## Calculated mean nearest-neighbour distance and density for crystals of space group Pn-3m

For 9 crystals of space group Pn-3m, the mean nearest-neighbour distance and density were obtained from MACE-MPA-0 calculations carried out in MACE, and the results are compiled below.

```
crystal,mean nearest-neighbour distance (Å),density (g/cm³)
Cd3P2,2.72,5.37
Hg3P2,2.75,8.60
Sn3Sb2,3.11,5.37
Co2Si3Ge,2.36,5.63
Zn3P2,2.47,4.61
Na3LiO2,2.35,2.24
Sn3As2,2.93,5.45
Mg3Bi2,2.98,4.99
Pa2SO3,2.49,9.44
```

Within this table, the density shows no systematic dependence on the mean nearest-neighbour distance. With 3.11 Å, the mean nearest-neighbour distance of Sn3Sb2 is the largest in the set. The smallest mean nearest-neighbour distance, 2.35 Å, is calculated for Na3LiO2.